Table of density and volume per atom: crystals of two elements

The table collects calculated density and volume per atom for 8 crystals of two elements. The method was r2SCAN, and the program VASP 6.6.1.

| crystal | density (g/cm³) | volume per atom (Å³) |
|---|---|---|
| CuW (R-3m) | 14.530 | 14.136 |
| ZnPt (CsCl type) | 15.243 | 14.188 |
| PtS (P4_2/m) | 10.959 | 17.209 |
| Au2Ge (cubic Laves) | 13.133 | 19.664 |
| Si5Ge (Cm) | 2.677 | 22.029 |
| Ge7Pb5 (C2) | 8.221 | 25.997 |
| LaSc (Pmma) | 4.916 | 31.050 |
| ScBr3 (ReO3 type) | 3.210 | 36.815 |

The highest density in the table belongs to ZnPt, at 15.243 g/cm³, and the lowest to Si5Ge, at 2.677 g/cm³. Crystals with a higher density mostly have a smaller volume per atom. Not every pair fits, however. For LaSc and Si5Ge the density is 4.916 g/cm³ and 2.677 g/cm³, and the volume per atom is 31.050 Å³ and 22.029 Å³, so the higher density here goes with the larger volume per atom. The larger volume per atom of LaSc would by itself make it less dense than Si5Ge. Its atoms, however, are heavier on average, at 91.93 u against 35.51 u, and this is what makes LaSc the denser crystal, because density is the mean atomic mass divided by the volume per atom.